## A comparison of distance to the site's neighbours and change in volume per atom in point defects in crystals that contain silicon

The 19 point defects in crystals that contain silicon considered here were each calculated with SevenNet-0, using SevenNet, and their distance to the site's neighbours and change in volume per atom are collected in the table.

| crystal | crystal structure | defect | mean distance to neighbours (Å) | change in volume (%) |
|---|---|---|---|---|
| SiGe4Sn5 | R3m | In-doped, cell of 30 atoms | 2.7843 | −0.40 |
| CoNiPt2Si4 | Pm | Au-doped, cell of 32 atoms | 2.7125 | 2.42 |
| Ta2Si | I4/mcm | As-doped, cell of 24 atoms | 2.6767 | 0.72 |
| ThOsSi3 | I4mm | 16.7% Ge | 2.6653 | 1.71 |
| FeCo2Si | Heusler | Al-doped, cell of 32 atoms | 2.5316 | 1.22 |
| SrAg2Si2 | I4/mmm | 10% Cu | 2.5057 | −1.41 |
| NiSi | Pnma | 12.5% As | 2.4766 | 1.91 |
| NiSi2 | fluorite | In-doped, cell of 24 atoms | 2.4757 | 2.58 |
| ThCo2Si2 | I4/mmm | Al-doped, cell of 25 atoms | 2.4437 | 0.86 |
| Si7Ge | P-43m | P-doped, cell of 64 atoms | 2.3663 | −0.40 |
| CoSi2 | fluorite | As-doped, cell of 24 atoms | 2.3570 | 1.29 |
| ZnSiN2 | Pna2_1 | Ag-doped, cell of 32 atoms | 2.2139 | 1.59 |
| SiC | wurtzite | Bi-doped, cell of 36 atoms | 2.2020 | 4.01 |
| Zn2SiSnO6 | R3 | Cu-doped, cell of 40 atoms | 2.1935 | −0.15 |
| TiWSi3C5 | P3m1 | B-doped, cell of 40 atoms | 2.0956 | 0.55 |
| Si5GeN8 | I-4 | Sb-doped, cell of 28 atoms | 2.0400 | 4.12 |
| Si2GeN4 | Pm | Ga-doped, cell of 28 atoms | 1.8830 | 0.86 |
| Si7Ge2SnC6 | Pm | 7.14% Fe | 1.8336 | −1.82 |
| ScInSi2O7 | C2 | 7.14% N | 1.6976 | 0.97 |

Sb-doped Si5GeN8 shows the largest change in volume per atom in the set, 4.12 %, while the smallest change in volume per atom, −1.82 %, is found for Si7Ge2SnC6 with 7.14% Fe. No clear relation between change in volume per atom and distance to the site's neighbours is apparent in this table. The mean change in volume per atom is −0.79 % for the 3 entries that contain tin and 1.44 % for all other entries.